This entry records band gap, lattice parameter a and density for 8 crystals with the half-Heusler structure that contain arsenic. None of the values are measured: each comes from a PBE calculation in Quantum ESPRESSO 7.5.

```
crystal  band gap (eV)   a (Å)  density (g/cm³)
ZrCoAs           1.218  5.8399            7.506
MnCoAs           0.000  5.5413            7.370
LiZnAs           0.540  5.9662            4.605
LiMgAs           1.369  6.2085            2.947
SnAsF            0.000  6.2296            5.842
MnNiAs           0.000  5.6420            6.973
TiCoAs           1.321  5.6108            6.834
NaBeAs           1.615  5.8571            3.534
```

The largest lattice parameter a in the table belongs to SnAsF (6.2296 Å), and the smallest to MnCoAs (5.5413 Å). Lattice parameter a and density broadly run against each other here: a larger lattice parameter a usually comes with a lower density. ZrCoAs goes against this: its lattice parameter a is larger than that of TiCoAs (5.8399 Å against 5.6108 Å), yet its density is higher (7.506 g/cm³ against 6.834 g/cm³). Splitting the table, the 3 crystals that contain cobalt average 5.6640 Å in lattice parameter a, and the rest average 5.9807 Å. Lattice parameter a hardly separates LiMgAs from SnAsF (6.2085 Å and 6.2296 Å), whereas density does so clearly (2.947 g/cm³ and 5.842 g/cm³).

Measured band gaps are usually larger than those obtained with PBE.